## Tabulated elastic constant C44, bulk modulus and density of crystals of two elements

For 12 crystals of two elements, the elastic constant C44, bulk modulus and density were calculated with PET-OMat-S in UPET 0.3.1. The values are collected in the following table.

```
crystal             C44 (GPa)  bulk modulus (GPa)  density (g/cm³)
Mg3Sn (Cu3Au type)      20.09               42.76             3.54
LiAg2 (P-3m1)           16.10               56.65             7.30
Si7Sn3 (R3m)            37.42               63.21             3.71
BaS (rock salt)         18.32               41.51             4.18
WN (WC type)            87.30              373.56            15.85
YMg (CsCl type)         39.80               39.80             3.43
CdS (zinc blende)       26.53               53.51             4.59
Hf2V (P-3m1)            37.17              110.26            11.46
TaW (CsCl type)         60.38              236.38            17.73
WMo8 (I4/mmm)           98.84              252.12            11.09
Al3Co4 (I4/mmm)        133.25              143.39             6.16
Co2W (cubic Laves)     126.05              232.26            13.91
```

- Of all entries, WN shows the highest bulk modulus and YMg the lowest, with values of 373.56 GPa and 39.80 GPa.
- The table shows a tendency for the density to be higher in crystals whose bulk modulus is higher.
- One counterexample is Si7Sn3, whose bulk modulus of 63.21 GPa is higher than that of CdS (53.51 GPa). Its density of 3.71 g/cm³ is nevertheless lower than the 4.59 g/cm³ found for CdS.